**Data on crystals of four elements: volume per atom and elastic constant C11**

The values in this table are calculated volume per atom and elastic constant C11 for 10 crystals of four elements, obtained with PBEsol as implemented in VASP 6.6.1.

| crystal | structure | volume per atom (Å³) | C11 (GPa) |
|---|---|---|---|
| Sc2Al2GaN5 | R-3m | 9.693 | 470.39 |
| Sc2Al2InN5 | R-3m | 10.315 | 434.07 |
| Sr2CaMoO6 | Fm-3m | 13.902 | 264.09 |
| LiGaAuPt | F-43m | 14.893 | 126.63 |
| Li4CuAuSb2 | R3m | 16.246 | 116.61 |
| Zr3Al3Cu2Rh | P-62m | 16.491 | 217.65 |
| HfBeAg2S4 | I-42m | 20.417 | 90.13 |
| Zn4CdTe2Se3 | R3m | 25.658 | 85.05 |
| Cd2Hg2SeS3 | P3m1 | 26.035 | 80.57 |
| MgScSe2I | I-4m2 | 28.924 | 53.16 |

The volume per atom and the elastic constant C11 tend to move in opposite directions: a larger volume per atom usually goes with a lower elastic constant C11. Zr3Al3Cu2Rh departs from this pattern relative to LiGaAuPt. Its volume per atom is larger, 16.491 Å³ against 14.893 Å³, while its elastic constant C11 is higher, 217.65 GPa against 126.63 GPa.